### Computed Fermi velocity and density of states near the Fermi level for crystals of space group R-3m that contain silicon

Below: Fermi velocity and density of states near the Fermi level for 6 crystals of space group R-3m that contain silicon, as calculated with PBE in SIESTA 5.4.2. Geometry: relaxed with PBEsol prior to the calculations recorded here. Mean atomic mass was not a result of the runs. It was worked out from each formula.

```
crystal  mean Fermi velocity (×10⁵ m/s)  mean atomic mass (u)  DOS within 0.2 eV of the Fermi level (states/eV per atom)
MgSi2                               8.0                    27                                                        0.3
LaPt2Si                             6.3                   139                                                        0.4
LaPd2Si                             5.7                    95                                                        0.5
MoSiN2                              5.7                    38                                                        0.3
CaSi2                               4.1                    32                                                        0.2
LaCo2Si                             2.4                    71                                                        0.9
```

Of the crystals in the table, LaCo2Si had the highest density of states near the Fermi level (0.9 states/eV per atom) and CaSi2 the lowest density of states near the Fermi level (0.2 states/eV per atom). In most cases, a crystal with a higher mean atomic mass also showed a higher density of states near the Fermi level. LaPt2Si and LaCo2Si were one exception. Although LaPt2Si had the higher mean atomic mass (139 u, against 71 u for LaCo2Si), its density of states near the Fermi level of 0.4 states/eV per atom was lower than the 0.9 states/eV per atom of LaCo2Si.